**Minimum direct gaps across crystals that contain zirconium**

We calculate the minimum direct gaps of 16 crystals that contain zirconium with LDA (VWN), running FLEUR, and collect the results in this table. We take the crystal structures from relaxations carried out with PBEsol. The mean atomic mass does not come from the calculations. It follows directly from the formula.

| crystal | mean atomic mass (u) | minimum direct gap (eV) |
|---|---|---|
| ZrSe2 (P4_2/nmc) | 83.1 | 0.4 |
| ZrHfO4 (Pmmn) | 55.6 | 4.1 |
| Ba2CeZrO6 (P4/mmm) | 60.2 | 2.4 |
| BaCaZr2O6 (Amm2) | 45.6 | 3.6 |
| ZrHfO4 (R-3m) | 55.6 | 3.6 |
| NaLaZr2O6 (Fm-3m) | 44.0 | 2.6 |
| ZrHfPb2O6 (P4/mmm) | 78.0 | 2.3 |
| Zr3Ge3N8 (R-3m) | 43.1 | 1.4 |
| Zr3GeO8 (C2/m) | 39.5 | 2.2 |
| BaZrO3 (cubic perovskite) | 55.3 | 3.3 |
| ZrTiPb2O6 (Pmm2) | 64.9 | 2.3 |
| SrZrTeO2 (P4/mmm) | 67.7 | 1.8 |
| Zr3Sn3N8 (R-3m) | 53.0 | 1.7 |
| ZrHfO4 (I-4m2) | 55.6 | 4.2 |
| ZrHfO4 (P-4m2) | 55.6 | 4.3 |
| ZrHfO4 (P4/mmm) | 55.6 | 3.2 |

The mean atomic mass varies without any clear dependence on the minimum direct gap. The mean minimum direct gap is 3.1 eV among the 13 crystals that contain oxygen and 1.2 eV among the others.